**Results for films with (110) faces: surface energy, ionisation energy and electron affinity**

Below are 9 films with (110) faces with their surface energy, ionisation energy and electron affinity. The values come from calculations with LDA, run in GPAW.

```
crystal       crystal structure    film  surface energy (J/m²)  ionisation energy (eV)  electron affinity (eV)
LuYN2(110)               P4/mmm   7.1 Å                    1.3                   3.363                    3.34
SrO(110)              rock salt   7.2 Å                    1.3                   3.493                    1.54
ScInN2(110)              P4/mmm   4.5 Å                    1.2                   4.063                    4.01
ZnSnSb2(110)              I-42d   8.8 Å                    0.6                   4.681                    4.65
InAs(110)           zinc blende   6.4 Å                    0.7                   5.085                    4.81
ZnTe(110)           zinc blende  10.6 Å                    0.4                   5.268                    3.61
CdTe(110)           zinc blende   9.1 Å                    0.4                   5.421                    4.05
AlAgTe2(110)              I-42d  11.0 Å                    0.4                   5.550                    4.19
CdO(110)            zinc blende  10.6 Å                    1.0                   6.051                    5.69
```

Where the surface energy is higher, the ionisation energy is mostly lower. Not every pair fits. For CdO(110) the surface energy is 1.0 J/m², for ZnTe(110) it is 0.4 J/m², so CdO(110) has the higher surface energy. Its ionisation energy, 6.051 eV, is still higher than that of ZnTe(110), 5.268 eV.

Averaged over the 3 crystals that contain tellurium, the ionisation energy is 5.413 eV. For the others it is 4.456 eV. Of these crystals, CdO(110) has the highest ionisation energy, at 6.051 eV. LuYN2(110) has the lowest ionisation energy, at 3.363 eV.